## A table of electron affinity and band gap for films with (11-20) faces that contain tin

Consider the 8 films with (11-20) faces that contain tin in the table below, whose electron affinity and band gap have been obtained from PBEsol calculations run in GPAW 26.7.0.

| crystal | crystal structure | film | electron affinity (eV) | band gap (eV) |
|---|---|---|---|---|
| SnPbSeS(11-20) | R3m | 10.5 Å | 3.92 | 0.405 |
| SiSn3(11-20) | P3m1 | 6.6 Å, H-capped | 3.35 | 1.637 |
| Si3Sn(11-20) | R3m | 6.1 Å, H-capped | 3.41 | 1.373 |
| CdSnPbTe3(11-20) | P3m1 | 8.8 Å | 4.21 | 0.434 |
| NaSnS2(11-20) | R-3m | 7.7 Å | 3.71 | 1.172 |
| MgSnPbSe3(11-20) | P3m1 | 4.1 Å | 3.27 | 1.861 |
| SiGe2Sn(11-20) | P3m1 | 6.2 Å, H-capped | 3.22 | 1.782 |
| Ge2Sn(11-20) | P3m1 | 8.5 Å, H-capped | 3.74 | 0.710 |

The band gap and the electron affinity tend to move in opposite directions: where the band gap is larger, the electron affinity is usually smaller. A case that runs against it is CdSnPbTe3(11-20), whose band gap of 0.434 eV exceeds the 0.405 eV of SnPbSeS(11-20), while its electron affinity of 4.21 eV is larger than the value for SnPbSeS(11-20), 3.92 eV. The electron affinity ranges from 3.22 eV for SiGe2Sn(11-20) up to 4.21 eV for CdSnPbTe3(11-20).